**Calculated density of states near the Fermi level and work function, films that contain silicon**

Below are density of states near the Fermi level and work function for 6 films that contain silicon. All numbers come from our own PBE+D3(BJ) calculations in CP2K. We take structures that were relaxed beforehand with PBEsol, not with the method of these calculations.

```
crystal	crystal structure	film	DOS within 0.2 eV of the Fermi level (states/eV per atom)	work function (eV)
NaAlSi(100)	P4/nmm	12.3 Å	0.079	3.5
Si5GeC2(11-20)	R3m	6.5 Å	0.200	4.6
Si4Ge2SnC3(11-20)	P3m1	5.2 Å	0.286	4.7
Si2Ge4Sn3C(100)	Imm2	8.0 Å	0.398	4.3
Si2GeC(10-10)	P6_3mc	5.9 Å	0.427	4.8
BaSi2(11-20)	P6/mmm	4.1 Å	0.446	3.3
```

Among these crystals, Si2GeC(10-10) shows the largest work function (4.8 eV), while BaSi2(11-20) shows the smallest (3.3 eV). The work function does not follow the density of states near the Fermi level in any clear way here.